Crystals that contain oxygen: band gap and maximum atomic spin moment

VASP 6.6.1 was used with SCAN to calculate the band gap and maximum atomic spin moment of the 12 crystals that contain oxygen tabulated below. All structures were relaxed with PBE in an earlier step, and were not relaxed again for these calculations. The mean atomic mass is not a calculated result. It follows directly from the chemical formula.

```
crystal             mean atomic mass (u)  band gap (eV)  max. spin moment of an atom (μB)
Li6CoO4 (P4_2/nmc)                    15          2.001                               2.6
LaFeBi2O6 (R3)                        71          1.894                               4.1
AlFeN2O8 (C2)                         20          1.399                               4.1
VInB2O6 (R-3)                         28          1.305                               1.8
MgFe4NiO8 (R3m)                       31          0.728                               4.1
CoO (I-4m2)                           37          0.677                               2.5
Sr2MnO4 (I4/mmm)                      42          0.445                               2.6
TiTaO4 (Pmn2_1)                       49          0.000                               0.4
TiVO4 (Imm2)                          27          0.000                               1.0
TiIrO3 (R3c)                          58          0.000                               0.7
HfV2MoO8 (Cmmm)                       42          0.000                               1.4
SrRuO3 (I4/mcm)                       47          0.000                               1.4
```

- In most cases, the entries with a larger maximum atomic spin moment are also those with a larger band gap.
- The trend does not hold for MgFe4NiO8 and Li6CoO4. Although MgFe4NiO8 has the larger maximum atomic spin moment of the two (4.1 μB versus 2.6 μB), its band gap of 0.728 eV is smaller than that of Li6CoO4 (2.001 eV).
- Sr2MnO4 is a further exception: its maximum atomic spin moment of 2.6 μB is larger than the 1.8 μB of VInB2O6, yet its band gap of 0.445 eV is smaller than that of VInB2O6 (1.305 eV).
- The 3 crystals that contain titanium have a mean band gap of 0.000 eV. For the remaining entries the mean is 0.939 eV.